# Crystals that contain selenium: band gaps

Calculated values of band gaps for 15 crystals that contain selenium are collected in the table. The calculations used HSE06 in VASP. The crystal structures were relaxed beforehand with another method, PBEsol. The mean atomic mass needs no calculation of the crystal, since the formula fixes it. Whether every crystal here can actually be made is not shown by these calculations. Some are known only on paper.

| crystal | mean atomic mass (u) | band gap (eV) |
|---|---|---|
| Mg3ZnSe2S2 (P3m1) | 45.04 | 3.2 |
| BaZrSeO2 (P4/mmm) | 67.90 | 2.8 |
| AlAgSeS (I2_12_12_1) | 61.47 | 2.7 |
| Mg2Zn2TeSe3 (Pm) | 67.99 | 2.4 |
| AlInHgSe4 (I-4) | 94.04 | 1.8 |
| Zn2Cd2Te2SeS (P3m1) | 90.23 | 1.7 |
| Zn2Pb2TeSe3 (Pm) | 113.71 | 1.3 |
| Cd3HgSe2S2 (P3m1) | 94.99 | 1.2 |
| Sn3TeSe3S2 (R3) | 87.20 | 1.0 |
| Pb2SeS (P2/m) | 131.36 | 0.7 |
| ZnPb2SeS2 (I-4m2) | 103.81 | 0.5 |
| PtSn3Te2Se3S3 (Pm) | 94.96 | 0.0 |
| In3Ag3Te5Se (Cm) | 115.42 | 0.0 |
| HfSnSe4 (Cmmm) | 102.18 | 0.0 |
| SnPb3Se4 (Pm-3m) | 132.02 | 0.0 |

The 4 crystals that contain tin have a mean band gap of 0.2 eV, the others one of 1.7 eV. A tendency is clear: where the band gap is larger, the mean atomic mass is mostly lower. Compare Zn2Pb2TeSe3 with PtSn3Te2Se3S3: Zn2Pb2TeSe3 has the larger band gap, 1.3 eV against 0.0 eV, and still its mean atomic mass (113.71 u) is higher than that of PtSn3Te2Se3S3 (94.96 u).